A table of point defects in crystals that contain arsenic with their distance to the site's neighbours and change in volume per atom

For this exercise, the distance to the site's neighbours and change in volume per atom of 13 point defects in crystals that contain arsenic were calculated with PET-OMAD-S+D3(BJ), using UPET 0.3.1, and collected in the table below.

| crystal | crystal structure | defect | mean distance to neighbours (Å) | change in volume (%) |
|---|---|---|---|---|
| In5Sb2As3 | R3m | 20% Pb | 2.7182 | 3.713 |
| Al2AsP | Cm | 5.56% Cd | 2.5287 | 1.075 |
| Ba3AlAs3 | Cmce | Cs-doped, cell of 28 atoms | 3.4659 | 1.037 |
| In7SbAs6 | I-4m2 | 14.3% Sn | 2.7079 | 0.988 |
| AlIn6As5P2 | Cm | 8.33% Pb | 2.6863 | 0.964 |
| GaAs | Cmc2_1 | Te-doped, +1% biaxial strain in the (10-10) plane, cell of 32 atoms | 2.6674 | 0.899 |
| InAs | zinc blende | Pb-doped, cell of 32 atoms | 2.7099 | 0.877 |
| Ga3In2As4P | I-4m2 | 12.5% Se | 2.6026 | 0.804 |
| Al4SbAs2P | Pm | 25% Ge | 2.4160 | 0.649 |
| Al4InAs2P3 | Imm2 | Zn-doped, cell of 30 atoms | 2.3531 | -0.207 |
| AlBAs2 | R3m | Si-doped, cell of 28 atoms | 1.9772 | -1.163 |
| Al6Sb3As2P | P31m | 16.7% Se | 2.5212 | -1.940 |
| GaInAs2 | Cm | Zn-doped, cell of 24 atoms | 2.4148 | -2.193 |

The table showed a tendency for the change in volume per atom to be larger in crystals whose distance to the site's neighbours was larger. For Pb-doped InAs compared with Al2AsP with 5.56% Cd, the tendency was reversed. The distance to the site's neighbours was 2.7099 Å against 2.5287 Å, while the change in volume per atom was 0.877 % against 1.075 %, so Pb-doped InAs had the larger distance to the site's neighbours and still the smaller change in volume per atom.